# Results for films that contain zinc: density of states near the Fermi level and work function

All values in the table were calculated with PBE using Quantum ESPRESSO. They cover the density of states near the Fermi level and work function of 13 films that contain zinc.

```
crystal             crystal structure                     film  DOS within 0.2 eV of the Fermi level (states/eV per atom)  work function (eV)
Mn3Zn3Te4S2(10-10)                  –   11 Å, S at the surface                                                      0.473               5.203
ZnNiO2(001)                         –   8 Å, Zn at the surface                                                      0.141               3.902
ZnSnN2(11-20)                   P-6m2                    3.7 Å                                                      0.233               4.496
Zr10Zn3Cu2(100)                     –   8 Å, Cu at the surface                                                      1.200               3.572
Sc3Zn2Ag4(001)                      –  14 Å, Zn at the surface                                                      0.752               4.456
HfZnPd(110)                         –  10 Å, Zn at the surface                                                      0.353               4.151
ZnAuGe2(100)                   Pmn2_1                    4.0 Å                                                      0.484               4.152
ZnNi(110)                           –   8 Å, Zn at the surface                                                      0.475               4.486
LaZn2InAs(100)                 P4/nmm                    4.7 Å                                                      0.521               4.119
Hf4ZnCuPt2(110)                     –   9 Å, Zn at the surface                                                      0.967               4.273
Zn2CuAg(110)                        –   8 Å, Ag at the surface                                                      0.375               4.434
Mn2ZnNi(110)                   P4/mmm                    8.3 Å                                                      0.551               4.410
ZnAl4Cu(100)                     I422                    6.2 Å                                                      0.263               4.325
```

The density of states near the Fermi level ranges from 0.141 states/eV per atom for ZnNiO2(001) to 1.200 states/eV per atom for Zr10Zn3Cu2(100). Density of states near the Fermi level and work function show no consistent trend with respect to each other here. The 4 crystals that contain copper have a mean density of states near the Fermi level of 0.701 states/eV per atom. For the others, the mean is 0.443 states/eV per atom.